# A look at shear modulus and transverse speed of sound in crystals of space group P4/nmm

For 15 crystals of space group P4/nmm, we calculated the shear modulus and transverse speed of sound with PET-MAD-S 1.6, using UPET, and gathered the results in the table.

```
crystal   shear modulus (GPa)  transverse speed of sound (km/s)
CsZnBi                     10                             1.237
NaMgBi                     18                             1.923
NaMgSb                     23                             2.578
TaNb                       23                             1.355
NaMgAs                     25                             2.872
NaMgP                      37                             4.275
ThCu2Si2                   42                             2.252
Mg4SiGe                    48                             4.300
MgCuP                      48                             3.291
LaRuC                      48                             2.577
WMoO6                      77                             3.726
RuWN                      120                             2.884
NbWC                      133                             3.293
ZrHfN2                    133                             3.579
HfTiC2                    175                             4.388
```

No crystal in the table exceeds the transverse speed of sound of HfTiC2, at 4.388 km/s, and none falls below that of CsZnBi, at 1.237 km/s. The transverse speed of sound generally follows the shear modulus. Crystals with a higher shear modulus mostly show a higher transverse speed of sound, even if not all of them do. The trend does not hold for RuWN and NaMgP. With 120 GPa against 37 GPa, RuWN is the one whose shear modulus is higher, but its transverse speed of sound is lower (2.884 km/s against 4.275 km/s). The series NaMgP 4.275 km/s, NaMgAs 2.872 km/s, NaMgSb 2.578 km/s, NaMgBi 1.923 km/s changes just one element, moving down a group, and the transverse speed of sound decreases at every step.